# Computed density of states near the Fermi level and net spin moment per atom of films that contain silicon

Below are 9 films that contain silicon with their density of states near the Fermi level and net spin moment per atom. All values are calculated: LDA, run in GPAW 26.7.0. I relaxed all crystal structures with PBEsol before these calculations.

```
crystal,crystal structure,film,DOS within 0.2 eV of the Fermi level (states/eV per atom),net moment per atom (μB)
CoRuSi2(100),P2_1,9.1 Å,0.49,0.00
TiVSiGe(100),–,"7 Å, V at the surface",0.85,0.21
VPtSi(110),half-Heusler,10.2 Å,0.84,0.15
TiVSi2(100),–,"7 Å, V at the surface",0.92,0.00
VCo2Si3(111),–,"12 Å, V at the surface",0.45,0.00
VSi2(0001),–,"10 Å, V at the surface",0.82,0.11
Co4SiGe(010),P2_1/m,5.6 Å,1.32,0.59
V2W5Si5Ge3(100),–,"8 Å, V at the surface",0.75,0.10
Ta2NbV2Si2Ge2(001),–,"13 Å, V at the surface",0.99,0.12
```

4 crystals contain germanium. Their net spin moment per atom averages 0.26 μB, against 0.05 μB for the remaining ones. Crystals with a larger net spin moment per atom mostly have a higher density of states near the Fermi level too. Compare VSi2(0001) and TiVSi2(100). The net spin moment per atom of VSi2(0001) is larger (0.11 μB against 0.00 μB), but its density of states near the Fermi level, 0.82 states/eV per atom, is lower than that of TiVSi2(100), 0.92 states/eV per atom. A further case is TiVSiGe(100) and Ta2NbV2Si2Ge2(001). TiVSiGe(100) has a larger net spin moment per atom than Ta2NbV2Si2Ge2(001) (0.21 μB vs. 0.12 μB), while its density of states near the Fermi level is lower (0.85 states/eV per atom vs. 0.99 states/eV per atom).